Crystals that contain thallium: elastic constant C11, elastic constant C33, maximum zone-centre phonon frequency without LO shift and Young's modulus

Calculated values of elastic constant C11, elastic constant C33, maximum zone-centre phonon frequency without LO shift and Young's modulus are given for 18 crystals that contain thallium. All calculations were carried out in MACE 0.3.16 at the MACE-MPA-0 level.

| crystal | C11 (GPa) | C33 (GPa) | max. phonon at Γ, no LO shift (cm⁻¹) | Young's modulus (GPa) |
|---|---|---|---|---|
| EuTlSeS (R3m) | 57 | 31.76 | 177.0 | 35.3 |
| InTlP2 (R3m) | 95 | 101.43 | 309.1 | 56.2 |
| La2TlCdAg4 (P4/mmm) | 73 | 68.26 | 117.0 | 36.7 |
| Tl2CuAgS4 (I-4) | 59 | 55.62 | 264.0 | 38.7 |
| Tl3ICl2 (P-6m2) | 21 | 32.80 | 176.1 | 12.0 |
| LaTlS2 (R-3m) | 74 | 55.23 | 234.6 | 51.3 |
| AlGaTlP3 (P3m1) | 122 | 148.43 | 423.0 | 78.4 |
| GdTlTeSe (R3m) | 57 | 50.00 | 134.8 | 44.8 |
| GaTlCu2S4 (I-42m) | 84 | 75.04 | 297.4 | 62.7 |
| Al2Tl2CoAu (R-3m) | 86 | 64.79 | 332.5 | 59.1 |
| AlTlNi2 (P4/mmm) | 187 | 167.43 | 234.0 | 110.2 |
| YTlO3 (R32) | 211 | 142.65 | 524.9 | 101.2 |
| Tl3BrCl2 (P-6m2) | 22 | 34.24 | 179.8 | 13.5 |
| LaTlTe2 (R-3m) | 54 | 43.17 | 122.1 | 39.3 |
| TlCuTe2 (P-4m2) | 55 | 48.64 | 145.8 | 28.7 |
| AlIn2TlSb4 (P-4m2) | 70 | 55.33 | 274.8 | 44.0 |
| Ti12In2TlSn (P-6m2) | 136 | 194.80 | 190.2 | 47.4 |
| Y2GaTlO6 (R3) | 231 | 168.63 | 561.2 | 129.3 |

In general, a higher Young's modulus goes with a higher maximum zone-centre phonon frequency without LO shift in this table, although the relation does not hold for every pair. One deviation is found for AlTlNi2 and InTlP2. The Young's modulus is 110.2 GPa for AlTlNi2 and 56.2 GPa for InTlP2, while the maximum zone-centre phonon frequency without LO shift is 234.0 cm⁻¹ and 309.1 cm⁻¹, so the maximum zone-centre phonon frequency without LO shift of AlTlNi2 is lower despite its higher Young's modulus. When the table is divided into the 3 crystals that contain gallium and the rest, mean values of the maximum zone-centre phonon frequency without LO shift of 427.2 cm⁻¹ and 227.8 cm⁻¹ are found.